### Density of states near the Fermi level, outward shift of the neighbours and maximum shift of a host atom across point defects in crystals that contain carbon

The table below has 10 point defects in crystals that contain carbon in it. The columns are density of states near the Fermi level, outward shift of the neighbours and maximum shift of a host atom. None of it is measured. It all comes from PBE runs in GPAW.

\begin{tabular}{lrrrrr}
\hline
crystal & crystal structure & defect & DOS within 0.4 eV of the Fermi level (states/eV per atom) & mean outward shift of neighbours (Å) & max. shift of a host atom (Å) \\
\hline
Ge3C & P3m1 & C-on-Ge antisite (next to 3 C), cell of 36 atoms & 0.27 & -0.6 & 0.57 \\
Ge5C & C2/m & C vacancy, cell of 23 atoms & 0.20 & -0.2 & 0.71 \\
Si3Ge3SnC & R3m & Ge vacancy (site 3 of 3), cell of 31 atoms & 0.10 & -0.1 & 0.46 \\
Si4Ge2SnC3 & Cm & Si vacancy (site 2 of 4), cell of 29 atoms & 0.19 & 0.0 & 2.76 \\
MgZrCu2C2 & P4/mmm & Cu vacancy, cell of 23 atoms & 0.48 & 0.0 & 0.09 \\
TaC & rock salt & Ta vacancy, cell of 31 atoms & 0.32 & 0.0 & 0.07 \\
TiWPC & P-6m2 & P vacancy (next to 6 Ti), cell of 31 atoms & 0.46 & 0.0 & 0.03 \\
Zr3CN2 & I4/mmm & Zr vacancy (next to 4 C and 2 N), cell of 29 atoms & 0.27 & 0.1 & 0.12 \\
TiTaC2 & P4/mmm & C vacancy (next to 4 Ta and 2 Ti), cell of 31 atoms & 0.29 & 0.1 & 0.09 \\
SnGeSiC & R3m & Sn-on-Ge antisite, −2\% biaxial strain in the (0001) plane, cell of 28 atoms & 0.10 & 0.1 & 0.13 \\
\hline
\end{tabular}

- The maximum shift of a host atom runs from 0.03 Å for the P vacancy in TiWPC up to 2.76 Å for the Si vacancy in Si4Ge2SnC3.
- Now compare the maximum shift of a host atom with the density of states near the Fermi level. A larger maximum shift of a host atom mostly comes with a lower density of states near the Fermi level.
- But look at the C vacancy in Ge5C and the Sn-on-Ge antisite in SnGeSiC. The C vacancy in Ge5C has the larger maximum shift of a host atom, 0.71 Å against 0.13 Å. Yet its density of states near the Fermi level is higher: 0.20 states/eV per atom against 0.10 states/eV per atom.